## Results for crystals of three elements: formation energy, density and mean nearest-neighbour distance

Below are formation energy, density and mean nearest-neighbour distance for 8 crystals of three elements, as obtained from calculations with PET-OMAD-S+D3(BJ) in UPET. Mean atomic mass is given for reference and is fixed by the formula of each crystal.

| crystal | formation energy (eV/atom) | density (g/cm³) | mean nearest-neighbour distance (Å) | mean atomic mass (u) |
|---|---|---|---|---|
| W4Te3Se5 (Cm) | -0.356 | 10.26 | 2.561 | 126.1 |
| Mg2CdSe3 (Cc) | -0.940 | 4.25 | 2.551 | 66.3 |
| ZnCd3Se4 (Cm) | -0.497 | 5.79 | 2.512 | 89.8 |
| Mg2ZnCl6 (C2/m) | -1.737 | 2.93 | 2.454 | 36.3 |
| WMoS4 (P-6m2) | -1.058 | 6.89 | 2.384 | 68.0 |
| TiSi2C3 (P6_3mc) | -0.140 | 3.53 | 1.899 | 23.3 |
| Al2GaN3 (R3) | -1.261 | 4.33 | 1.890 | 27.6 |
| AlB5N6 (P-6m2) | -0.814 | 2.26 | 1.525 | 13.8 |

The formation energy ranges from -1.737 eV/atom for Mg2ZnCl6 to -0.140 eV/atom for TiSi2C3. In this table, mean nearest-neighbour distance and formation energy appear unrelated. TiSi2C3 and Al2GaN3 are nearly matched in mean nearest-neighbour distance, at 1.899 Å and 1.890 Å. Their formation energy values, -0.140 eV/atom and -1.261 eV/atom, are not.